In the table that follows, 13 crystals of three elements are listed together with their band gap, shear modulus, minimum optical phonon frequency and transverse speed of sound. These values were not measured but calculated, with LDA in CP2K 2026.2.

| crystal | structure | band gap (eV) | shear modulus (GPa) | min. optical phonon at Γ (cm⁻¹) | transverse speed of sound (km/s) |
|---|---|---|---|---|---|
| TlAgSe2 | I-42d | 0.000 | 14 | 28.6 | 1.396 |
| CsHgSb | P6_3/mmc | 0.000 | 14 | 24.9 | 1.463 |
| HgZnTe2 | P3m1 | 0.000 | 19 | 27.1 | 1.621 |
| GaInS2 | P4/mmm | 0.000 | 29 | 64.8 | 2.313 |
| In3BN4 | P-43m | 0.000 | 84 | 123.6 | 3.461 |
| Hg4TeSe3 | Pmm2 | 0.000 | 14 | 17.3 | 1.325 |
| Hg5Se2S3 | R3m | 0.000 | 15 | 17.4 | 1.380 |
| GaBP2 | P3m1 | 0.245 | 86 | 118.4 | 4.717 |
| Ge2SnS3 | P3m1 | 0.249 | 32 | 60.1 | 2.540 |
| Cd4HgTe5 | R3m | 0.269 | 15 | 18.8 | 1.542 |
| AlInS3 | P6_3/mmc | 1.042 | 35 | −40.2 | 2.957 |
| Al3As2P | Imm2 | 1.415 | 45 | 96.2 | 3.654 |
| YAlO3 | Imma | 4.334 | 111 | 123.4 | 4.450 |

As a tendency, the transverse speed of sound increased along with the shear modulus across the table. An exception was found in Hg5Se2S3 and CsHgSb. Although the shear modulus was higher for Hg5Se2S3 (15 GPa) than for CsHgSb (14 GPa), the transverse speed of sound of Hg5Se2S3 was lower: 1.380 km/s against 1.463 km/s. Splitting the table into the 5 crystals that contain mercury and the rest gave mean values of the shear modulus of 15 GPa and 54 GPa, respectively.

Band gaps calculated with LDA are usually smaller than measured ones. Some frequencies in the table carried a minus sign. These denoted imaginary modes, which indicated that the structure could not remain stable in this form.